Volume per atom and density of crystals of space group Cm that contain oxygen

This table covers 8 crystals of space group Cm that contain oxygen. For each crystal it gives the volume per atom and density. The values come from calculations with PET-OMat-S+D3(BJ), run in UPET.

```
crystal,volume per atom (Å³),density (g/cm³)
MgCdSn2O6,13.10,5.96
Ga3InO6,11.68,5.97
ZrTi2VO8,12.72,3.98
ScAlIn2O6,11.96,5.52
ScAlO3,11.21,3.55
WMoO4,11.64,8.17
Ti3GeO8,11.37,4.19
HfAl2MoO8,12.02,5.26
```

No crystal in the table has a volume per atom above that of MgCdSn2O6, which is 13.10 Å³. None has a volume per atom below that of ScAlO3, which is 11.21 Å³. No clear link between the volume per atom and the density appears in this table. The density of a crystal follows from two quantities. These are the mean atomic mass and the volume per atom. Their ratio, in u per Å³, times 1.6605 gives g/cm³.